### Table of ionisation energy and band gap for films with (10-10) faces

For 6 films with (10-10) faces, the ionisation energy and band gap were calculated with LDA, using SIESTA 5.4.2, and are given below. The crystal structures had been relaxed with PBE before these calculations.

| crystal | crystal structure | film | ionisation energy (eV) | band gap (eV) |
|---|---|---|---|---|
| Rb2SnF6(10-10) | P-3m1 | 10.7 Å | 7.529 | 5.03 |
| ZnSe(10-10) | wurtzite | 3.5 Å | 5.927 | 2.50 |
| HgTe(10-10) | P3_221 | 11.0 Å | 5.362 | 1.02 |
| SiC(10-10) | P6_3mc | 10.7 Å, H-capped | 5.110 | 2.52 |
| GaAs(10-10) | wurtzite | 10.5 Å | 5.053 | 0.88 |
| ZnS(10-10) | P6_3mc | 4.4 Å | 4.939 | 0.64 |

The largest band gap in the table, 5.03 eV, was found for Rb2SnF6(10-10). The smallest, 0.64 eV, was found for ZnS(10-10). The band gap tended to follow the ionisation energy. Crystals whose ionisation energy was higher generally showed a larger band gap. ZnSe(10-10) and SiC(10-10) went against this. With an ionisation energy of 5.927 eV, ZnSe(10-10) exceeded SiC(10-10), at 5.110 eV, yet the band gap of ZnSe(10-10) was 2.50 eV and thus smaller than the 2.52 eV of SiC(10-10).